## Computed mean nearest-neighbour distance and bulk modulus of crystals of three elements

Below are PET-MAD-S 1.6 values of mean nearest-neighbour distance and bulk modulus for 19 crystals of three elements, obtained with UPET.

```
crystal	structure	mean nearest-neighbour distance (Å)	bulk modulus (GPa)
B8PN7	Pm	1.58	321.87
SnSiO4	Cmmm	1.83	253.44
Zr5SiN8	R-3m	2.05	208.21
ScAlN2	R-3m	2.11	219.40
YSc5N6	Cmmm	2.22	183.61
Sc3In2N5	I4/mmm	2.25	190.54
Zr5NbN6	C2/m	2.26	216.87
Mg3Al2S6	Pnnm	2.31	53.06
Si21Ge2Sn	Cmm2	2.36	77.21
Si5Ge6Sn	P3m1	2.42	72.58
ScAgS2	P-42_1m	2.55	70.76
SiGe4Pb3	P-43m	2.57	49.78
Al3Sb2As	P3m1	2.57	55.30
CdPbP2	R3m	2.57	53.67
Cd2SeS	P3m1	2.57	54.22
WSiGe	Cmcm	2.63	190.01
In5Sb4As	R3m	2.77	45.75
Y3ScP4	Pm-3m	2.80	82.97
Sr2LiPt	R3m	2.89	23.53
```

B8PN7 has the highest bulk modulus (321.87 GPa), Sr2LiPt the lowest (23.53 GPa). A higher bulk modulus tends to go with a smaller mean nearest-neighbour distance. Counter to this, the mean nearest-neighbour distance of WSiGe (2.63 Å) is larger than that of Mg3Al2S6 (2.31 Å), although WSiGe has the higher bulk modulus (190.01 GPa against 53.06 GPa). Averaged over the 6 crystals that contain nitrogen, the bulk modulus is 223.42 GPa. The remaining crystals average 83.25 GPa.